### Crystals that contain tungsten compared by effective hole mass, formation energy and volume per atom

Computed with rVV10 (unnamed code): effective hole mass, formation energy and volume per atom for 15 crystals that contain tungsten.

```
crystal            hole mass (mₑ)  formation energy (eV/atom)  volume per atom (Å³)
WMo3Se12 (Pm)                0.44                      −0.073                  27.8
Ag2WSe4 (I-42m)              0.74                      −0.154                  27.4
WMoTe4 (Cmm2)                1.57                      −0.067                  27.1
WMoTe4 (Cm)                  1.46                      −0.074                  26.7
WMo3Te8 (Pmm2)               1.44                      −0.128                  26.6
W2Te3Se (P-3m1)              0.67                      −0.072                  25.2
W3Te5O (Cm)                  0.93                      −0.220                  25.0
WMoTe3S (C2/m)               1.55                      −0.265                  24.5
W2Mo2Te5Se2S (Cm)            1.38                      −0.269                  24.3
WMo3S8 (Imm2)                0.75                      −0.953                  18.6
W2MoS6 (P3m1)                0.71                      −0.923                  18.5
WMo3O12 (Pm)                 1.77                      −2.130                  12.9
WMoO6 (P2_1/m)               1.77                      −2.174                  12.9
WMoO6 (Pmc2_1)               1.76                      −2.176                  12.9
Cr3WO12 (Pm)                 2.29                      −1.829                  12.2
```

WMo3Se12 has the largest volume per atom (27.8 Å³), Cr3WO12 the smallest (12.2 Å³). Crystals with a higher formation energy mostly have a larger volume per atom too. Compare W2Te3Se and Ag2WSe4: the formation energy of W2Te3Se is higher (−0.072 eV/atom against −0.154 eV/atom), while its volume per atom is smaller (25.2 Å³ against 27.4 Å³). A further case is WMoTe4 (Cmm2), whose formation energy of −0.067 eV/atom is higher than the −0.073 eV/atom of WMo3Se12, even though its volume per atom of 27.1 Å³ is smaller than the 27.8 Å³ of WMo3Se12. Split the table: the 5 crystals that contain oxygen average 15.2 Å³ in volume per atom, the others 24.7 Å³.